For 8 crystals of two elements, the table gives the density of states near the Fermi level, Fermi velocity and mean nearest-neighbour distance that the unnamed code yields at the HSEsol+SOC level.

| crystal | DOS within 0.2 eV of the Fermi level (states/eV per atom) | mean Fermi velocity (×10⁵ m/s) | mean nearest-neighbour distance (Å) |
|---|---|---|---|
| NbB (Cmcm) | 0.20 | 6.7 | 2.1312 |
| HfB (Cmcm) | 0.32 | 6.5 | 2.1986 |
| TiB (Cmcm) | 0.34 | 5.7 | 2.0690 |
| NiTe2 (CdI2 type) | 0.41 | 6.4 | 2.5442 |
| GaSb (rock salt) | 0.42 | 13.1 | 2.8414 |
| GaAs (rock salt) | 0.44 | 10.3 | 2.6383 |
| GaP (rock salt) | 0.45 | 8.9 | 2.5364 |
| AsTe2 (CdI2 type) | 0.56 | 9.6 | 2.8882 |

- A larger mean nearest-neighbour distance tends to go with a higher Fermi velocity in this set.
- An exception is NiTe2, whose mean nearest-neighbour distance of 2.5442 Å is larger than that of NbB (2.1312 Å), while its Fermi velocity, 6.4 ×10⁵ m/s, is lower than that of NbB, 6.7 ×10⁵ m/s.
- At 2.8882 Å, the mean nearest-neighbour distance of AsTe2 exceeds that of every other crystal here, and at 2.0690 Å, the mean nearest-neighbour distance of TiB falls below all the rest.